# Computed band gaps for a set of crystals that contain oxygen

Using FLEUR MaX-R8.1 with LDA (VWN), we calculated the band gaps of 11 crystals that contain oxygen. The table summarizes the values. The structures used here come from an earlier relaxation with r2SCAN. The mean atomic mass is taken from the formula of each crystal and was not calculated.

```
crystal	structure	mean atomic mass (u)	band gap (eV)
Al2O3	R-3c	20	6.18
ZrSiO4	I4_1/amd	31	4.59
Y2O3	Ia-3	45	3.99
SiGeO4	Cmmm	27	3.14
BaHfAl2O6	R32	47	3.12
La2TiZnO6	R-3	49	3.00
HfAl2PbO6	R32	54	2.34
SrTi2PbO6	P4/mmm	49	1.83
La2CdNiO6	R-3	54	1.13
BaTaAsO2	P4/mmm	85	0.00
IrRuO4	Cmmm	60	0.00
```

Taking the 3 crystals that contain aluminium as one group, their mean band gap is 3.88 eV. The remaining crystals have a mean of 2.21 eV. The mean atomic mass and the band gap mostly move in opposite directions. A crystal with a higher mean atomic mass usually has a smaller band gap. Comparing ZrSiO4 with SiGeO4 shows an exception. The mean atomic mass of ZrSiO4 is higher (31 u against 27 u), while its band gap is larger (4.59 eV against 3.14 eV).